### The elastic constant C11, maximum zone-centre phonon frequency without LO shift and elastic constant C13 of crystals of space group P-3m1

Here we collect 16 crystals of space group P-3m1 and list their elastic constant C11, maximum zone-centre phonon frequency without LO shift and elastic constant C13. All values were calculated with MACE-MPA-0, using MACE 0.3.16.

```
crystal      C11 (GPa)  max. phonon at Γ, no LO shift (cm⁻¹)  C13 (GPa)
CuAu3Sn4         89.68                                 184.5         53
CsLiI2           19.88                                 214.4          7
Sc3Sb2S         109.30                                 230.3         53
Cu5Pt           263.13                                 239.2         93
Zn2PbS3          90.79                                 268.1         53
Ca2ZnO3         190.25                                 503.9         71
LaSc2N3         290.08                                 581.0         96
YScIn2O6        229.22                                 599.2        107
Cu2GeSnO4       129.61                                 609.5         89
LaSc2AlO6       158.23                                 625.7         89
Ti3Ta3Al2C4     386.79                                 663.8        108
ScInCu2O4       175.52                                 678.9         86
Ta3Nb3B4C2      541.23                                 687.1        206
HfTi2Pb3O9      246.01                                 800.7         69
MgHfAl2O6       254.64                                 876.0        156
SrHfAl2O6       182.36                                 926.8        128
```

Of all the crystals listed, Ta3Nb3B4C2 has the highest elastic constant C11 (541.23 GPa) and CsLiI2 the lowest (19.88 GPa). On the whole, elastic constant C11 and elastic constant C13 move in the same direction here. Crystals with a higher elastic constant C11 mostly show a higher elastic constant C13. Cu5Pt and SrHfAl2O6 run against this: Cu5Pt has the higher elastic constant C11 (263.13 GPa against 182.36 GPa), yet its elastic constant C13 is lower (93 GPa against 128 GPa).